# Computed maximum shift of a host atom and outward shift of the neighbours for point defects in crystals that contain oxygen

For 17 point defects in crystals that contain oxygen we calculated the maximum shift of a host atom and outward shift of the neighbours with MACE-MPA-0, using MACE. The results are collected in the table below.

| crystal | crystal structure | defect | max. shift of a host atom (Å) | mean outward shift of neighbours (Å) |
|---|---|---|---|---|
| RbKSn2O3 | R-3m | K-on-Rb antisite, +1% biaxial strain in the (0001) plane, cell of 28 atoms | 0.03 | -0.031 |
| IrO2 | rutile | O vacancy, cell of 23 atoms | 0.25 | -0.189 |
| Zr3HfO8 | P-42m | Zr vacancy (site 2 of 2), cell of 23 atoms | 0.37 | 0.364 |
| Ta2CoO6 | P4_2/mnm | Co-on-Ta antisite, cell of 36 atoms | 0.15 | 0.021 |
| Li2PdO2 | Immm | Pd vacancy, cell of 44 atoms | 0.31 | 0.157 |
| ScZnInO4 | R3m | In vacancy, cell of 27 atoms | 0.46 | 0.310 |
| KNaLi6Pb2O8 | P1 | Pb-on-Li antisite (site 6 of 6), cell of 36 atoms | 0.61 | 0.293 |
| ZrHf2TiO8 | Pm | Ti-on-Hf antisite (site 2 of 2), cell of 24 atoms | 0.16 | -0.031 |
| LaYO3 | P3m1 | Y-on-La antisite (site 2 of 3), cell of 45 atoms | 0.08 | -0.070 |
| CaCdBi4O12 | Pm | Bi vacancy (site 1 of 2), cell of 35 atoms | 0.59 | 0.006 |
| Ta2O5 | C2/m | O vacancy (site 2 of 3), cell of 27 atoms | 0.36 | 0.133 |
| ZrHfO4 | C2/m | Zr vacancy, cell of 35 atoms | 0.73 | 0.252 |
| SrHfMoO6 | F-43m | O vacancy, cell of 35 atoms | 0.47 | 0.131 |
| Zn3CdO4 | Cm | Cd vacancy (site 2 of 2), cell of 31 atoms | 0.17 | 0.075 |
| BiVO4 | Pbcn | Bi-on-V antisite, cell of 48 atoms | 0.35 | 0.253 |
| Na6MgO4 | P6_3mc | O vacancy (6-fold site), cell of 43 atoms | 0.44 | 0.159 |
| BaZrO3 | I4/mcm | Ba vacancy, cell of 29 atoms | 0.24 | 0.092 |

The largest outward shift of the neighbours in the table belongs to the Zr vacancy in Zr3HfO8, and the smallest outward shift of the neighbours belongs to the O vacancy in IrO2. In most rows, a larger outward shift of the neighbours is paired with a larger maximum shift of a host atom. Treat this as a tendency, not a rule. A counterexample: the Pd vacancy in Li2PdO2 (outward shift of the neighbours 0.157 Å, maximum shift of a host atom 0.31 Å) and the Bi vacancy in CaCdBi4O12 (outward shift of the neighbours 0.006 Å, maximum shift of a host atom 0.59 Å). The outward shift of the neighbours of the Pd vacancy in Li2PdO2 is larger, yet its maximum shift of a host atom is smaller. The Zr vacancy in ZrHfO4 and the Bi-on-V antisite in BiVO4 are close in outward shift of the neighbours, at 0.252 Å and 0.253 Å, while their maximum shift of a host atom differs noticeably: 0.73 Å for the Zr vacancy in ZrHfO4, 0.35 Å for the Bi-on-V antisite in BiVO4.